Calculated minimum direct gap, density and volume per atom for elemental crystals

The table lists minimum direct gap, density and volume per atom for 6 elemental crystals, all calculated with RPBE in VASP 6.6.1.

| crystal | minimum direct gap (eV) | density (g/cm³) | volume per atom (Å³) |
|---|---|---|---|
| C (P4_32_12) | 5.4 | 3.484 | 5.725 |
| C (R-3) | 4.6 | 3.476 | 5.738 |
| C (diamond) | 5.5 | 3.454 | 5.774 |
| C (P6_3/mmc) | 5.3 | 3.446 | 5.788 |
| Si (P6_3/mmc) | 1.0 | 2.248 | 20.742 |
| Si (diamond) | 2.6 | 2.246 | 20.767 |

Range of minimum direct gap: from 1.0 eV for Si (P6_3/mmc) up to 5.5 eV for C (diamond). On the whole, volume per atom and minimum direct gap move in opposite directions. Where the volume per atom is larger, the minimum direct gap is mostly smaller. An exception is C (diamond) against C (P4_32_12). Its volume per atom is larger (5.774 Å³ against 5.725 Å³), yet its minimum direct gap is larger (5.5 eV against 5.4 eV).